**Computed mean nearest-neighbour distance and density for a set of crystals that contain tungsten**

The table lists the mean nearest-neighbour distance and density of 11 crystals that contain tungsten, calculated with SCAN in VASP. The values of mean atomic mass were taken from the formulas and were not part of the computed results.

\begin{tabular}{lrrr}
\hline
crystal & mean nearest-neighbour distance (Å) & density (g/cm³) & mean atomic mass (u) \\
\hline
TaW2 (I4/mmm) & 2.7294 & 18.90 & 182.9 \\
NiW3 (Cu3Au type) & 2.7172 & 17.86 & 152.6 \\
W4Mo (R-3m) & 2.7175 & 17.81 & 166.3 \\
WN (WC type) & 2.1876 & 16.23 & 98.9 \\
TaWN2 (P3m1) & 1.9598 & 13.34 & 98.2 \\
TaWSi2Ge2 (P4mm) & 2.6453 & 10.77 & 94.4 \\
WMoSi2Ge2 (P4mm) & 2.6049 & 9.47 & 80.2 \\
WSiC2 (P6\_3mc) & 1.9300 & 8.49 & 59.0 \\
ReW2O9 (P-3m1) & 1.8797 & 7.13 & 58.2 \\
BaWMoPbO8 (I-4) & 1.9268 & 6.66 & 62.7 \\
CaWO4 (I4\_1/a) & 1.8974 & 6.18 & 48.0 \\
\hline
\end{tabular}

When the crystals were compared pairwise, the one with the higher mean atomic mass usually also had the larger mean nearest-neighbour distance. An exception was WN, whose mean atomic mass of 98.9 u exceeded the 94.4 u of TaWSi2Ge2, while its mean nearest-neighbour distance of 2.1876 Å was smaller than the 2.6453 Å of TaWSi2Ge2. Among these crystals, the mean nearest-neighbour distance reached its maximum of 2.7294 Å for TaW2 and its minimum of 1.8797 Å for ReW2O9.